# Results for gallium-doped crystals: distance to the site's neighbours, maximum atomic spin moment and change in volume per atom

VASP 6.6.1 was used with PBEsol to calculate the distance to the site's neighbours, maximum atomic spin moment and change in volume per atom of 11 gallium-doped crystals. The table gives the results.

\begin{tabular}{lrrrrr}
\hline
crystal & crystal structure & defect & mean distance to neighbours (Å) & max. spin moment of an atom (μB) & change in volume (\%) \\
\hline
SiO2 & C2/c & Ga-doped, cell of 24 atoms & 1.81 & 0.2 & 5.62 \\
Mg2SiO4 & spinel & Ga-doped, cell of 28 atoms & 1.86 & 0.1 & 2.95 \\
CsCSN & Pnma & Ga-doped, cell of 32 atoms & 1.79 & 0.5 & 2.22 \\
MgZnSiO4 & Cm & Ga-doped, cell of 28 atoms & 1.87 & 0.4 & 2.17 \\
Mg2SiGeN4 & P2\_1 & Ga-doped, cell of 32 atoms & 1.92 & 0.1 & 1.95 \\
LiInSi2O6 & C2/c & Ga-doped, cell of 40 atoms & 1.82 & 0.3 & 1.36 \\
Na2GeO3 & Cmc2\_1 & Ga-doped, cell of 36 atoms & 1.85 & 0.3 & 0.73 \\
AlAgSiO4 & I-4 & Ga-doped, cell of 35 atoms & 1.83 & 0.1 & 0.25 \\
MnPt3 & Cu3Au type & Ga-doped, cell of 32 atoms & 2.75 & 3.7 & 0.12 \\
MnPtSb & half-Heusler & Ga-doped, cell of 24 atoms & 2.60 & 3.8 & -2.00 \\
MnNiSb & half-Heusler & Ga-doped, cell of 24 atoms & 2.48 & 3.6 & -2.28 \\
\hline
\end{tabular}

In change in volume per atom, Ga-doped SiO2 leads the table with 5.62 %. Ga-doped MnNiSb comes last with −2.28 %. Where the change in volume per atom is larger, the distance to the site's neighbours is mostly smaller. Check Ga-doped Mg2SiO4 and Ga-doped LiInSi2O6 for yourself. Ga-doped Mg2SiO4 has the larger change in volume per atom (2.95 %, against 1.36 % for Ga-doped LiInSi2O6), yet its distance to the site's neighbours (1.86 Å) is larger than that of Ga-doped LiInSi2O6 (1.82 Å). The tendency fails for Ga-doped MgZnSiO4 and Ga-doped AlAgSiO4 too. With 2.17 % against 0.25 %, Ga-doped MgZnSiO4 has the larger change in volume per atom. Its distance to the site's neighbours, 1.87 Å, is larger than the 1.83 Å found for Ga-doped AlAgSiO4. Averaged over the 3 crystals that contain manganese, the change in volume per atom is −1.39 %. Averaged over the others, it is 2.16 %.